## Table of longitudinal speed of sound, Young's modulus and bulk modulus for crystals that contain copper

For 15 crystals that contain copper, the longitudinal speed of sound, Young's modulus and bulk modulus were calculated with MEAM using LAMMPS 22 Jul 2025. The values are given below.

<table>
<tr><th>crystal</th><th>structure</th><th>longitudinal speed of sound (km/s)</th><th>Young's modulus (GPa)</th><th>bulk modulus (GPa)</th></tr>
<tr><td>CoCu3</td><td>Cu3Au type</td><td>5.204</td><td>169</td><td>152</td></tr>
<tr><td>NiCu3</td><td>Cu3Au type</td><td>5.128</td><td>162</td><td>154</td></tr>
<tr><td>Cu5Pt</td><td>C2/m</td><td>4.399</td><td>134</td><td>155</td></tr>
<tr><td>Cu5Pt</td><td>P2/m</td><td>4.400</td><td>132</td><td>155</td></tr>
<tr><td>CoCu2</td><td>I4/mmm</td><td>5.238</td><td>164</td><td>159</td></tr>
<tr><td>NiCu</td><td>P4/mmm</td><td>5.400</td><td>187</td><td>165</td></tr>
<tr><td>CoCu</td><td>Pmm2</td><td>5.424</td><td>177</td><td>168</td></tr>
<tr><td>CoCu</td><td>P4/mmm</td><td>5.660</td><td>207</td><td>174</td></tr>
<tr><td>Ni3Cu</td><td>Cu3Au type</td><td>5.655</td><td>213</td><td>177</td></tr>
<tr><td>Co3Cu</td><td>Cu3Au type</td><td>5.688</td><td>208</td><td>177</td></tr>
<tr><td>CoCu</td><td>Amm2</td><td>5.491</td><td>176</td><td>178</td></tr>
<tr><td>CuPd3</td><td>Cu3Au type</td><td>4.679</td><td>139</td><td>185</td></tr>
<tr><td>CoCu</td><td>Fd-3m</td><td>5.717</td><td>182</td><td>196</td></tr>
<tr><td>CoCu</td><td>WC type</td><td>5.673</td><td>172</td><td>197</td></tr>
<tr><td>CoCu</td><td>R-3m</td><td>5.718</td><td>181</td><td>197</td></tr>
</table>

On the whole, longitudinal speed of sound increases along with Young's modulus: where the Young's modulus is higher, the longitudinal speed of sound is usually higher too. Exceptions exist, such as NiCu compared with CoCu (WC type). The Young's modulus of NiCu (187 GPa) is higher than that of CoCu (WC type) (172 GPa), but its longitudinal speed of sound (5.400 km/s) is lower than 5.673 km/s. The highest Young's modulus in the table is found for Ni3Cu (213 GPa), and the lowest Young's modulus for Cu5Pt (P2/m) (132 GPa).